Here we compare 9 crystals of three elements in terms of their Fermi velocities. The values were computed with PBE, using FLEUR MaX-R8.1. Before these calculations, all structures were relaxed with PBEsol. Only the mean atomic mass is not a calculated quantity here. It is determined by the chemical formula.

| crystal | mean atomic mass (u) | mean Fermi velocity (×10⁵ m/s) |
|---|---|---|
| Al2BiP (R-3m) | 73.5 | 9.9 |
| ZrCrN2 (P-3m1) | 42.8 | 3.2 |
| Ni2OsSi (Heusler) | 83.9 | 2.1 |
| Gd2PSe (R-3m) | 106.1 | 4.2 |
| AlGaNi2 (Heusler) | 53.5 | 7.2 |
| ZrNbMo2 (Heusler) | 94.0 | 5.5 |
| ZrTaC2 (P-4m2) | 74.0 | 5.7 |
| TaNbC2 (R-3m) | 74.5 | 7.5 |
| InPd2Sb (P4/mmm) | 112.4 | 6.9 |

The Fermi velocity spans a range from 2.1 ×10⁵ m/s for Ni2OsSi to 9.9 ×10⁵ m/s for Al2BiP. In this table, the Fermi velocity and the mean atomic mass show no clear relation to each other.